**Results for crystals that contain arsenic: minimum optical phonon frequency, transverse speed of sound and density**

Using UPET at the PET-OMat-S level, I obtained the minimum optical phonon frequency, transverse speed of sound and density of 10 crystals that contain arsenic, as listed below.

```
crystal	structure	min. optical phonon at Γ (cm⁻¹)	transverse speed of sound (km/s)	density (g/cm³)
GaIn4Sb3As2	R3m	25.1	1.93	5.31
AlIn2AsN4	Pm	67.5	2.70	5.52
B4AsP3	I-42m	255.7	6.25	3.57
Ga3In2Sb3As2	Cm	37.8	2.19	5.32
Al4SbAsP2	Pmm2	71.8	3.46	3.22
Ga2BSb2As	Imm2	52.4	2.52	5.46
LaAl2As2	P-3m1	107.1	2.44	4.97
Al5As4P	Imm2	76.6	3.49	3.36
ZnAl4As4Se	R3m	46.5	3.11	3.89
In7As2P3N2	Imm2	35.5	2.42	5.34
```

I find the highest transverse speed of sound for B4AsP3 (6.25 km/s) and the lowest for GaIn4Sb3As2 (1.93 km/s). In most cases, the crystal with the higher minimum optical phonon frequency also has the higher transverse speed of sound. One counterexample is LaAl2As2 compared with ZnAl4As4Se. Its minimum optical phonon frequency is higher (107.1 cm⁻¹ versus 46.5 cm⁻¹), while its transverse speed of sound is lower (2.44 km/s versus 3.11 km/s). Of the crystals in the table, 4 contain phosphorus. Their mean transverse speed of sound is 3.91 km/s, against 2.48 km/s for the remaining ones. These results say nothing about whether each crystal can be made. A few exist only on paper.